### Notes on crystals that contain yttrium: density and static permittivity

Here are 6 crystals that contain yttrium. For each one we give the density and static permittivity, calculated with PBE in the unnamed code.

```
crystal	density (g/cm³)	static relative permittivity
Y2ScInN4 (R-3m)	6.06	59
Y2AlGa2InN6 (P1)	5.34	13
YAlGa2N4 (Pm)	4.97	12
YSc3Al2N6 (C2)	4.42	45
YAl2N3 (P3m1)	3.92	12
YF3 (ReO3 type)	2.88	6
```

The density spans a range from 2.88 g/cm³ for YF3 to 6.06 g/cm³ for Y2ScInN4. Crystals with a higher density tend to have a higher static permittivity as well. Compare Y2AlGa2InN6 with YSc3Al2N6. The density is 5.34 g/cm³ for Y2AlGa2InN6 and 4.42 g/cm³ for YSc3Al2N6. By the tendency, you would expect the opposite of what we find: the static permittivity of Y2AlGa2InN6 is lower, 13 against 45.